# Results for films with (010) faces that contain boron: mean nearest-neighbour distance, density of states near the Fermi level and work function

For 9 films with (010) faces that contain boron, the mean nearest-neighbour distance, density of states near the Fermi level and work function were calculated with r2SCAN in the unnamed plane-wave code. The results are given in the following table.

```
crystal          crystal structure                    film  mean nearest-neighbour distance (Å)  DOS within 0.2 eV of the Fermi level (states/eV per atom)  work function (eV)
ThWB4(010)                    Cmmm                   4.8 Å                                 2.05                                                      0.870                 3.2
ScNb2VB4(010)                 Amm2                   5.0 Å                                 2.03                                                      0.732                 3.8
TiNbB2(010)                   Amm2                   8.2 Å                                 2.05                                                      0.657                 3.9
Ti2BC(010)                  P2_1/m                   9.1 Å                                 1.99                                                      0.465                 3.8
Fe2CoNi3B6(010)                  –  9 Å, Co at the surface                                 1.92                                                      0.444                 5.2
FeNiB2(010)                      –  9 Å, Fe at the surface                                 1.92                                                      0.373                 5.3
ThReB4(010)                   Cmmm                   9.5 Å                                 2.03                                                      0.372                 3.1
Lu2AlGaB8(010)                Amm2                   4.6 Å                                 1.95                                                      0.366                 4.1
LuRuB4(010)                   Pbam                   5.7 Å                                 1.91                                                      0.330                 4.4
```

A tendency is apparent: where the work function is larger, the mean nearest-neighbour distance is usually smaller. The tendency is not followed by TiNbB2(010) and ThReB4(010). Here TiNbB2(010) has the larger work function, 3.9 eV compared with 3.1 eV, while its mean nearest-neighbour distance of 2.05 Å is larger than the value of 2.03 Å for ThReB4(010). Of the crystals in the table, FeNiB2(010) has the largest work function, at 5.3 eV, and ThReB4(010) has the smallest, at 3.1 eV.